### Calculated density of states near the Fermi level and substitution energy of phosphorus-doped crystals

The table below lists the density of states near the Fermi level and substitution energy of 11 phosphorus-doped crystals, as calculated with PBEsol in GPAW.

| crystal | crystal structure | defect | DOS within 0.4 eV of the Fermi level (states/eV per atom) | substitution energy (eV) |
|---|---|---|---|---|
| Nb4WCN4 | P3m1 | P-doped, cell of 40 atoms | 0.24 | 2.982 |
| VSi3C4 | P3m1 | P-doped, cell of 32 atoms | 0.33 | 1.442 |
| TiTaC2 | R-3m | P-doped, cell of 28 atoms | 0.31 | 1.384 |
| WN | WC type | P-doped, cell of 36 atoms | 0.49 | 1.244 |
| Au5Sb | R32 | P-doped, cell of 24 atoms | 0.31 | 0.835 |
| Ge7SnC4 | Cm | P-doped, cell of 36 atoms | 0.20 | 0.820 |
| Mn2B | I4/mcm | P-doped, cell of 24 atoms | 1.00 | 0.572 |
| Ge9Sn | R3m | P-doped, cell of 30 atoms | 0.15 | 0.550 |
| Hf6C5 | C2/m | P-doped, cell of 33 atoms | 0.25 | 0.492 |
| Zr4Al2CN | P-3m1 | P-doped, cell of 32 atoms | 0.39 | 0.222 |
| ZrC | rock salt | P-doped, cell of 32 atoms | 0.18 | 0.007 |

The values of substitution energy and density of states near the Fermi level do not appear to be related in any systematic way here. A distinction can be drawn between the 7 crystals that contain carbon, with a mean density of states near the Fermi level of 0.27 states/eV per atom, and the rest, with 0.49 states/eV per atom.

The defect energies are stated for neutral defects, with atoms exchanged with the pure elements.